Work function and mean nearest-neighbour distance for a set of films that contain molybdenum

We calculated the work function and mean nearest-neighbour distance of 12 films that contain molybdenum with PBE, using CP2K. The results are given in the table.

| crystal | crystal structure | film | work function (eV) | mean nearest-neighbour distance (Å) |
|---|---|---|---|---|
| TiNb2Mo(010) | – | 9 Å, Ti at the surface | 4.59 | 2.759 |
| Nb2W4Mo3(001) | – | 14 Å, Nb at the surface | 3.75 | 2.729 |
| Ta2W4Mo3(001) | – | 14 Å, Ta at the surface | 4.10 | 2.723 |
| TiMo(010) | Cmmm | 11.7 Å | 4.47 | 2.683 |
| Nb2WMo2(100) | – | 13 Å, W at the surface | 4.20 | 2.659 |
| PtMo(100) | Pmma | 4.5 Å | 4.94 | 2.633 |
| MoGe2(100) | Pnma | 9.5 Å | 4.75 | 2.611 |
| W2MoSi6(001) | C222 | 13.2 Å | 4.41 | 2.508 |
| Ta3Mo3P2N4(10-10) | – | 8 Å, P at the surface | 5.09 | 2.198 |
| Ta3Mo3C2N4(10-10) | – | 8 Å, C at the surface | 4.76 | 2.131 |
| Mo2N(10-11) | R-3m | 12.2 Å | 3.95 | 2.121 |
| TiMoN2(11-20) | P-6m2 | 4.3 Å | 3.77 | 1.981 |

The work function shows no clear trend with the mean nearest-neighbour distance.